Set: 11 point defects in crystals that contain nitrogen. Quantities: change in volume per atom, substitution energy and distance to the site's neighbours. Source: SevenNet-l3i5 calculations in SevenNet 0.13.0.

```
crystal       crystal structure                      defect  change in volume (%)  substitution energy (eV)  mean distance to neighbours (Å)
Si2GeN4                    Imma   C-doped, cell of 28 atoms                 1.187                      2.81                           1.8962
SiGeN2O                      Cc   F-doped, cell of 30 atoms                 2.823                      0.83                           2.0827
Y3Sc2AlN6                  P3m1  Ti-doped, cell of 36 atoms                -0.948                      0.63                           2.2206
TaNbN2                     Pmm2   O-doped, cell of 32 atoms                -0.062                     -1.18                           2.2686
YSc2N3                    P-3m1   C-doped, cell of 36 atoms                 0.625                      3.13                           2.3142
NaLiN2O6                    R-3  Ca-doped, cell of 40 atoms                 3.031                     -2.55                           2.3321
Zr4HfC2N3                    Cm   B-doped, cell of 30 atoms                 0.813                      0.78                           2.3444
Hf3CN2                     C2/c   O-doped, cell of 36 atoms                 0.235                     -1.09                           2.3550
InAlN2                      R3m   S-doped, cell of 28 atoms                 3.484                      0.65                           2.3619
ZrHfN2                    P-3m1  Bi-doped, cell of 32 atoms                 2.350                      6.77                           2.5102
BaSrCa2N2Cl2                R3m   S-doped, cell of 32 atoms                 0.339                      0.86                           2.9765
```

Top of the range in substitution energy: Bi-doped ZrHfN2, 6.77 eV. Bottom: Ca-doped NaLiN2O6, -2.55 eV. Plotted against the change in volume per atom, the substitution energy shows no clear pattern.